Young's modulus, maximum zone-centre phonon frequency without LO shift and band gap for a set of crystals that contain zinc

The values of Young's modulus, maximum zone-centre phonon frequency without LO shift and band gap in this table are calculated, not measured. They come from PBE runs in the unnamed plane-wave code for 15 crystals that contain zinc. Not every crystal here is known to be makeable. Some of them exist only as calculations.

| crystal | structure | Young's modulus (GPa) | max. phonon at Γ, no LO shift (cm⁻¹) | band gap (eV) |
|---|---|---|---|---|
| ZnAl6SiN8 | Pm | 293.0 | 849.3 | 3.4 |
| TiZnO3 | Pna2_1 | 128.0 | 749.9 | 2.8 |
| Li2ZnSeO | P4/mmm | 113.0 | 484.4 | 0.2 |
| Mg3Zn3N4 | P2/m | 106.8 | 678.2 | 0.9 |
| ZnCdSn2O6 | R3 | 97.7 | 580.0 | 1.1 |
| CaZnO2 | P-6m2 | 92.3 | 497.6 | 0.8 |
| TiZnSeC | R3m | 63.6 | 790.8 | 0.4 |
| ZnCdAs4 | F222 | 56.8 | 245.0 | 0.2 |
| MgZnSe2 | R3m | 53.3 | 281.4 | 1.5 |
| Zn3Cd3TeSe3S2 | P31m | 51.6 | 277.0 | 0.9 |
| ZnCd4Se5 | Imm2 | 45.0 | 196.7 | 0.6 |
| ZnNiSn8 | C222 | 41.6 | 157.2 | 0.0 |
| ZnCdSb4 | F222 | 41.1 | 163.5 | 0.0 |
| Mg2ZnCdTe4 | Pm | 37.1 | 251.0 | 1.4 |
| K4ZnBiAs | R3m | 15.0 | 286.3 | 0.5 |

Of all entries, ZnAl6SiN8 shows the highest Young's modulus (293.0 GPa). The lowest Young's modulus belongs to K4ZnBiAs (15.0 GPa). Where the maximum zone-centre phonon frequency without LO shift is higher, the Young's modulus is mostly higher too.

TiZnSeC and Li2ZnSeO do not fit the tendency. The maximum zone-centre phonon frequency without LO shift is 790.8 cm⁻¹ for TiZnSeC and 484.4 cm⁻¹ for Li2ZnSeO. The Young's modulus is 63.6 GPa for TiZnSeC and 113.0 GPa for Li2ZnSeO, so the Young's modulus of TiZnSeC is lower. K4ZnBiAs and ZnCdAs4 form a further exception. K4ZnBiAs has the higher maximum zone-centre phonon frequency without LO shift, 286.3 cm⁻¹ against 245.0 cm⁻¹, yet its Young's modulus is lower, 15.0 GPa against 56.8 GPa.